**Films with (110) faces that contain gold: surface energy and work function**

The table lists 7 films with (110) faces that contain gold. For each, it gives the surface energy and work function. All values were calculated with PBE in GPAW.

\begin{tabular}{lrrrr}
\hline
crystal & crystal structure & film & surface energy (J/m²) & work function (eV) \\
\hline
NiAu2Pd(110) & P4/mmm & 6.2 Å & 1.24 & 5.158 \\
InAu(110) & P4/mmm & 5.3 Å & 0.36 & 4.296 \\
KNaAu2(110) & P4/mmm & 5.3 Å & 0.22 & 2.850 \\
Zn2AuPd(110) & Heusler & 6.6 Å & 0.90 & 4.702 \\
AlGaAu(110) & half-Heusler & 8.6 Å & 0.89 & 4.574 \\
LuInAu2(110) & Heusler & 9.8 Å & 0.89 & 4.127 \\
CuAu(110) & P4/mmm & 12.3 Å & 1.39 & 4.418 \\
\hline
\end{tabular}

NiAu2Pd(110) has the largest work function in the table, at 5.158 eV. KNaAu2(110) has the smallest, at 2.850 eV. There is a trend here. Where the surface energy is higher, the work function is mostly larger as well. An exception is CuAu(110) compared with Zn2AuPd(110). Its surface energy is higher: 1.39 J/m² versus 0.90 J/m². Its work function is smaller: 4.418 eV versus 4.702 eV.